Here are bulk moduli for 10 crystals that contain molybdenum. The calculations used PBEsol and were carried out in the unnamed plane-wave code. The column of mean atomic mass comes from the chemical formula alone.

| crystal | structure | mean atomic mass (u) | bulk modulus (GPa) |
|---|---|---|---|
| MoPt3 | R-3m | 170.30 | 284 |
| MoRu3 | P6_3/mmc | 99.79 | 328 |
| ZrMo2 | Fd-3m | 94.37 | 203 |
| MoN2 | P4/mbm | 41.32 | 372 |
| MoSi | P-6m2 | 62.02 | 207 |
| MoPt | P-6m2 | 145.52 | 295 |
| MoIr | Pmma | 144.09 | 339 |
| MoPt | Pmma | 145.52 | 305 |
| MoIr3 | P6_3/mmc | 168.15 | 372 |
| MoGe2 | I4/mmm | 80.40 | 180 |

The bulk moduli and the mean atomic masses in this table are not clearly related.